Results for crystals of three elements: formation energy, density and density of states near the Fermi level

Here we summarize LDA calculations in Quantum ESPRESSO of the formation energy, density and density of states near the Fermi level for 11 crystals of three elements. Only the mean atomic mass is not a calculated result. It is obtained from the chemical formula.

<table>
<tr><th>crystal</th><th>structure</th><th>formation energy (eV/atom)</th><th>density (g/cm³)</th><th>DOS within 0.2 eV of the Fermi level (states/eV per atom)</th><th>mean atomic mass (u)</th></tr>
<tr><td>Li2CrSe2</td><td>P-4m2</td><td>-0.669</td><td>3.8</td><td>0.4</td><td>44.76</td></tr>
<tr><td>TiSeS</td><td>P3m1</td><td>-1.327</td><td>4.7</td><td>0.3</td><td>52.97</td></tr>
<tr><td>Cu2IBr3</td><td>P-6m2</td><td>-0.399</td><td>5.4</td><td>0.9</td><td>82.28</td></tr>
<tr><td>Al6CoPt</td><td>P-6m2</td><td>-0.465</td><td>6.0</td><td>0.3</td><td>51.99</td></tr>
<tr><td>SrAuGe3</td><td>I4mm</td><td>-0.478</td><td>8.1</td><td>0.2</td><td>100.50</td></tr>
<tr><td>Zr2MoN3</td><td>P-3m1</td><td>-1.627</td><td>8.1</td><td>0.5</td><td>53.40</td></tr>
<tr><td>YAg3B</td><td>Pm-3m</td><td>0.059</td><td>8.4</td><td>0.4</td><td>84.67</td></tr>
<tr><td>Zr2HfN3</td><td>P-3m1</td><td>-2.199</td><td>9.8</td><td>0.3</td><td>67.16</td></tr>
<tr><td>InCuAg</td><td>P3m1</td><td>0.064</td><td>10.0</td><td>0.2</td><td>95.41</td></tr>
<tr><td>IrWO4</td><td>Cmmm</td><td>-1.726</td><td>11.4</td><td>0.3</td><td>73.34</td></tr>
<tr><td>ZrZnIr4</td><td>F-43m</td><td>-0.268</td><td>16.3</td><td>0.8</td><td>154.25</td></tr>
</table>

If you sort the crystals by density, the mean atomic mass mostly increases along with it, though a few crystals break the pattern. Compare IrWO4 and SrAuGe3. The density is higher for IrWO4 (11.4 g/cm³ against 8.1 g/cm³), but the mean atomic mass of IrWO4 is lower (73.34 u against 100.50 u), contrary to the trend. Although SrAuGe3 has heavier atoms than IrWO4, its density is lower. This is because its volume per atom is larger, 20.602 Å³ compared with 10.723 Å³. Taking only the 3 crystals that contain zirconium, the mean density is 11.4 g/cm³. The remaining crystals average 7.2 g/cm³. In this table, ZrZnIr4 has the highest density, at 16.3 g/cm³, and Li2CrSe2 the lowest, at 3.8 g/cm³.